This table holds calculated density of states at the Fermi level and density of states near the Fermi level for 8 crystals of space group P3m1. The method is PBE, and the program is FLEUR. The geometries come from an earlier relaxation with PBEsol, not from the method used for the values. Mean atomic mass is given for reference. It is determined by the formula, not computed.

```
crystal  DOS at the Fermi level (states/eV per atom)  mean atomic mass (u)  DOS within 0.2 eV of the Fermi level (states/eV per atom)
AlCoCu                                         0.890                  49.8                                                       0.83
ZnCuO2                                         0.631                  40.2                                                       0.66
AlNiCu                                         0.496                  49.7                                                       0.54
AlCuRh                                         0.446                  64.5                                                       0.46
AlCuIr                                         0.399                  94.2                                                       0.44
TaNbN2                                         0.251                  75.5                                                       0.25
Ge7Pb                                          0.147                  89.5                                                       0.12
AlGaAsN                                        0.100                  46.4                                                       0.10
```

Sorted by density of states at the Fermi level, the crystals stand in exactly the same order as sorted by density of states near the Fermi level, with no exception.